### Crystals of space group F-43m compared by maximum atomic spin moments

For 8 crystals of space group F-43m, maximum atomic spin moments were computed using RPBE in SIESTA 5.4.2, and the results are collected below. Before these calculations, all structures had been relaxed using PBEsol. Mean atomic masses come from the formulas, not from the calculations.

```json
[
  {"crystal": "MnAlFePt", "mean atomic mass (u)": 83.21, "max. spin moment of an atom (μB)": 3.1},
  {"crystal": "LaScFe4", "mean atomic mass (u)": 67.87, "max. spin moment of an atom (μB)": 2.1},
  {"crystal": "MnAlFeCo", "mean atomic mass (u)": 49.17, "max. spin moment of an atom (μB)": 2.5},
  {"crystal": "MnAlFeNi", "mean atomic mass (u)": 49.11, "max. spin moment of an atom (μB)": 2.8},
  {"crystal": "TiNi4SnO8", "mean atomic mass (u)": 37.81, "max. spin moment of an atom (μB)": 1.6},
  {"crystal": "TiNi4GeO8", "mean atomic mass (u)": 34.52, "max. spin moment of an atom (μB)": 1.6},
  {"crystal": "TiNi4SiO8", "mean atomic mass (u)": 31.34, "max. spin moment of an atom (μB)": 1.6},
  {"crystal": "SrLiTiH6", "mean atomic mass (u)": 16.50, "max. spin moment of an atom (μB)": 0.7}
]
```

The mean atomic mass mostly follows the maximum atomic spin moment: the larger the one, the higher the other, with some exceptions. Compare MnAlFeNi with LaScFe4. The maximum atomic spin moment of MnAlFeNi is 2.8 μB, that of LaScFe4 2.1 μB, and yet the mean atomic mass of MnAlFeNi (49.11 u) is lower than that of LaScFe4 (67.87 u).

Averaged over the 3 crystals that contain manganese, the maximum atomic spin moment is 2.8 μB, against 1.5 μB for the rest. At 3.1 μB, the maximum atomic spin moment of MnAlFePt is the largest in the set, while SrLiTiH6 sits at the bottom with 0.7 μB.